Below are the calculated distance to the site's neighbours and change in volume per atom of 11 point defects in crystals that contain hafnium. The calculations used PET-OMat-S as implemented in UPET 0.3.1.

| crystal | crystal structure | defect | mean distance to neighbours (Å) | change in volume (%) |
|---|---|---|---|---|
| HfTi3 | P4/mmm | V-doped, cell of 32 atoms | 2.9959 | −1.2 |
| ZrHfTiN3 | P3m1 | Cr-doped, cell of 24 atoms | 2.1662 | −0.6 |
| BaSrZrHfO6 | I-4 | Nb-doped, cell of 40 atoms | 2.0497 | −0.5 |
| HfTaC2 | Cm | 8.33% N | 2.2902 | −0.3 |
| Zr2Hf5N7 | R-3m | 4.76% C | 2.2634 | 0.4 |
| Rb2Hf2O5 | P4/mmm | Ba-doped, cell of 36 atoms | 3.2115 | 0.6 |
| HfTi3O8 | Immm | Ta-doped, cell of 36 atoms | 2.0033 | 0.9 |
| ZrHfTi2Si8 | Cm | As-doped, cell of 24 atoms | 2.5991 | 1.0 |
| ZrHf2CN | R3m | 25% B | 2.3336 | 1.2 |
| Hf2CN | R-3m | 12.5% Sn | 2.3372 | 1.3 |
| HfTi2N3 | I4/mmm | 10% Zr | 2.2468 | 1.6 |

The distance to the site's neighbours and the change in volume per atom vary largely independently of one another across the table. Among these crystals, HfTi2N3 with 10% Zr has the largest change in volume per atom, 1.6 %, and V-doped HfTi3 has the smallest, −1.2 %. Zr2Hf5N7 with 4.76% C and HfTi2N3 with 10% Zr have nearly the same distance to the site's neighbours (2.2634 Å and 2.2468 Å), yet their changes in volume per atom differ clearly: 0.4 % and 1.6 %.